The density, maximum atomic spin moment and degree of spin polarisation near the Fermi level shown below were not measured but calculated, with PBE in VASP, for 8 crystals of three elements. PBE usually gives volumes slightly larger than measured ones, and so densities that are slightly too low.

```
crystal             density (g/cm³)  max. spin moment of an atom (μB)  degree of spin polarisation (%)
V6NiSi (Pm-3)                  6.32                             0.229                             14.4
AlNiCu3 (R3m)                  7.40                             0.259                             18.7
V6AlIn (Pm-3)                  6.34                             0.311                             15.4
TaCo4Mo (F-43m)               11.51                             0.376                              9.1
Co5Si3Ge2 (P4/mmm)             7.56                             0.666                             26.9
Nb2FeRu (P4/mmm)               9.32                             1.665                             32.8
Fe3NiC4 (Cm)                   6.91                             1.948                             23.8
FeCo2Ni2 (I4/mmm)              8.74                             2.575                             70.6
```

If we sort the table by degree of spin polarisation near the Fermi level, FeCo2Ni2 comes out on top with 70.6 %, and TaCo4Mo sits at the bottom with 9.1 %. As a rule of thumb for this table, a higher degree of spin polarisation near the Fermi level mostly comes with a larger maximum atomic spin moment, even if not every pair of crystals follows it. The comparison of AlNiCu3 with TaCo4Mo goes against the trend. Although AlNiCu3 has the higher degree of spin polarisation near the Fermi level of the two, 18.7 % rather than 9.1 %, its maximum atomic spin moment is smaller: 0.259 μB against 0.376 μB. The mean degree of spin polarisation near the Fermi level is 42.4 % for the 3 crystals that contain iron and 16.9 % for the crystals that remain.